Below are 19 point defects in crystals that contain carbon. For each, distance to the site's neighbours and change in volume per atom were calculated with GFN1-xTB, using tblite 0.8.0.

| crystal | crystal structure | defect | mean distance to neighbours (Å) | change in volume (%) |
|---|---|---|---|---|
| C | R-3m | 6.25% S | 1.725 | 8.82 |
| Ti2CN | R-3m | 25% P | 2.308 | 8.36 |
| Si6SnC | R3m | Al-doped, cell of 32 atoms | 2.570 | 4.07 |
| Ti4C3 | R-3m | P-doped, cell of 28 atoms | 2.576 | 3.89 |
| Si6GeC5 | Cm | As-doped, cell of 36 atoms | 2.015 | 3.76 |
| Si4Ge3C | P-43m | 25% Al | 2.264 | 2.99 |
| Si4SnC5 | I-4m2 | P-doped, cell of 50 atoms | 2.213 | 1.97 |
| Si3SnC4 | P3m1 | Sb-doped, −1.5% biaxial strain in the (0001) plane, cell of 32 atoms | 2.192 | 1.50 |
| Ti4CN3 | Pmmm | 16.7% O | 2.175 | 1.21 |
| Si7SnC8 | R3m | 4.76% Ga | 2.063 | 0.75 |
| Si5SnC6 | P3m1 | Al-doped, cell of 36 atoms | 2.060 | 0.70 |
| Ti8C5 | R-3m | 3.12% Zr | 2.250 | 0.31 |
| TiC | rock salt | Mo-doped, cell of 32 atoms | 2.162 | 0.14 |
| VC | rock salt | N-doped, cell of 32 atoms | 2.058 | -0.30 |
| TiVCN | R3m | 14.3% Sn | 2.118 | -0.64 |
| Ge3C | Cm | 11.1% Al | 2.115 | -0.71 |
| Si3C | P-4m2 | P-doped, +1.2% biaxial strain in the (001) plane, cell of 32 atoms | 2.297 | -0.76 |
| LiCdC12 | P6/mmm | Pb-doped, cell of 56 atoms | 3.587 | -1.05 |
| SiC | I-4m2 | B-doped, −1.2% biaxial strain in the (001) plane, cell of 32 atoms | 1.743 | -1.59 |

Here the distance to the site's neighbours says little about the change in volume per atom. No clear trend is seen.